What follows is a table of 15 films with (110) faces together with their density of states near the Fermi level and work function. The values are not measured but calculated, using LDA as implemented in GPAW 26.7.0. The crystal structures used here had been relaxed beforehand with PBE.

| crystal | crystal structure | film | DOS within 0.2 eV of the Fermi level (states/eV per atom) | work function (eV) |
|---|---|---|---|---|
| Nb(110) | bcc | 7.0 Å | 1.378 | 4.79 |
| TaW(110) | CsCl type | 4.6 Å | 1.324 | 4.86 |
| FeCu3(110) | P4/mmm | 5.4 Å | 0.758 | 4.50 |
| AlGaCo2(110) | P4/mmm | 8.1 Å | 0.792 | 5.09 |
| ZrTiSi4(110) | F222 | 8.6 Å | 0.653 | 4.20 |
| ScTaGe4(110) | F222 | 6.7 Å | 0.471 | 4.63 |
| CdTe(110) | rock salt | 10.7 Å | 0.415 | 5.05 |
| Ir(110) | fcc | 6.8 Å | 1.580 | 5.11 |
| Al2CoRu(110) | Heusler | 6.2 Å | 1.081 | 5.00 |
| LiAg2Ge(110) | Heusler | 4.5 Å | 0.336 | 4.16 |
| GaCo(110) | – | 12 Å, Ga at the surface | 0.600 | 5.12 |
| NiPtSi2(110) | Pmc2_1 | 9.0 Å | 0.383 | 4.99 |
| AlGa2Co3(110) | – | 12 Å, Al at the surface | 0.609 | 5.09 |
| Sn(110) | I4_1/amd | 10.5 Å | 0.558 | 4.44 |
| AlCo(110) | CsCl type | 18.1 Å | 0.507 | 5.10 |

Of the crystals listed, Ir(110) has the highest density of states near the Fermi level, 1.580 states/eV per atom, and LiAg2Ge(110) the lowest, at 0.336 states/eV per atom. The work function and the density of states near the Fermi level of these crystals do not appear to be related in any clear way. Although the work function of Ir(110) (5.11 eV) is close to that of AlGa2Co3(110) (5.09 eV), the two are clearly apart in density of states near the Fermi level, with 1.580 states/eV per atom against 0.609 states/eV per atom.